**A table of change in volume per atom, distance to the site's neighbours and substitution energy for nitrogen-doped crystals**

For 9 nitrogen-doped crystals, the table gives the change in volume per atom, distance to the site's neighbours and substitution energy. These are calculated values, obtained with SevenNet-0 in SevenNet.

| crystal | crystal structure | defect | change in volume (%) | mean distance to neighbours (Å) | substitution energy (eV) |
|---|---|---|---|---|---|
| YScTa2O8 | P2 | N-doped, cell of 24 atoms | 1.286 | 1.8827 | 5.06 |
| Ga2O3 | C2/m | N-doped, cell of 30 atoms | 1.070 | 1.9382 | 4.71 |
| Mg2Zn3O5 | R3m | N-doped, cell of 30 atoms | 0.350 | 2.0100 | 4.56 |
| ReO3 | ReO3 type | N-doped, cell of 32 atoms | 0.044 | 1.8610 | 3.21 |
| HfNb3O8 | Immm | N-doped, cell of 24 atoms | 0.441 | 2.0738 | 3.02 |
| Cu2O | Pn-3m | N-doped, cell of 24 atoms | -0.881 | 1.8174 | 2.32 |
| Ti4O5 | I4/m | N-doped, cell of 36 atoms | -0.360 | 2.0416 | 1.87 |
| HfTaAlC | P-3m1 | N-doped, cell of 32 atoms | -0.395 | 2.2028 | -0.71 |
| LaC2 | I4/mmm | N-doped, cell of 24 atoms | -0.719 | 1.3289 | -1.33 |

As a rule, the change in volume per atom is larger where the substitution energy is higher, with some exceptions. Compare N-doped Cu2O and N-doped HfTaAlC. The substitution energy is higher for N-doped Cu2O (2.32 eV against -0.71 eV), but the change in volume per atom of N-doped Cu2O is smaller (-0.881 % against -0.395 %), contrary to the trend. The substitution energy is highest for N-doped YScTa2O8, with 5.06 eV, and lowest for N-doped LaC2, with -1.33 eV.

The defect energies are for neutral defects, with atoms exchanged with the pure elements.